# Table of crystals that contain palladium with density and volume per atom

We calculated the density and volume per atom of 10 crystals that contain palladium. The method was RPBE. The calculations ran in VASP. Unlike the other values, the mean atomic mass is fixed by the formula.

| crystal | structure | mean atomic mass (u) | density (g/cm³) | volume per atom (Å³) |
|---|---|---|---|---|
| CuPd | CsCl type | 85.0 | 10.0 | 14.1 |
| NiPdIrWMo | P-3m1 | 127.4 | 14.2 | 14.9 |
| TiPd | P4/mmm | 77.1 | 8.0 | 16.0 |
| NiPdIrWMo | Cm | 127.4 | 14.2 | 14.9 |
| PdPt | R-3m | 150.8 | 15.9 | 15.7 |
| SrPd2As2 | I4/mmm | 90.1 | 7.1 | 21.0 |
| Al3Pd | Cu3Au type | 46.8 | 4.9 | 15.9 |
| PdTe | NiAs type | 117.0 | 8.6 | 22.6 |
| CaPd2Ge2 | I4/mmm | 79.6 | 6.6 | 19.9 |
| Pd2Bi2Te | R-3m | 151.7 | 9.5 | 26.4 |

No crystal in the table has a density above that of PdPt, which is 15.9 g/cm³. No crystal has one below that of Al3Pd, which is 4.9 g/cm³. Crystals with a higher density mostly have a higher mean atomic mass as well. Not every pair follows the trend. For NiPdIrWMo (P-3m1), the density is 14.2 g/cm³ and the mean atomic mass is 127.4 u. For Pd2Bi2Te, they are 9.5 g/cm³ and 151.7 u. So NiPdIrWMo (P-3m1) has the higher density but the lower mean atomic mass. The lower density of Pd2Bi2Te comes from the room its atoms take up. Each atom has 26.4 Å³, against 14.9 Å³ in NiPdIrWMo (P-3m1). This outweighs the larger mean atomic mass of Pd2Bi2Te.